# Calculated lattice parameter a, band gap and density of crystals of space group R3m

Listed here are 7 crystals of space group R3m together with their lattice parameter a, band gap and density, as calculated in SIESTA at the revPBE+D3 level. The mean atomic mass column is derived from the formula, not from the calculations.

```
crystal   mean atomic mass (u)   a (Å)  band gap (eV)  density (g/cm³)
HgCdSe2                 117.74  4.3682          0.000              6.7
BiSb3Se6                104.81  4.1403          0.000              6.2
CdHgS2                   94.28  4.1660          0.513              6.1
Ga2TeSe                  86.50  4.0271          0.344              5.0
Ga7As2P5                 56.63  3.9427          1.229              4.3
Cd2PCl                   72.81  4.3173          0.000              4.3
MgZnO2                   30.42  3.2804          1.849              4.1
```

Crystals with a larger lattice parameter a generally have a smaller band gap, though not without exception. CdHgS2 and BiSb3Se6 run against this trend. The lattice parameter a of CdHgS2 is larger (4.1660 Å versus 4.1403 Å), while its band gap is larger (0.513 eV versus 0.000 eV).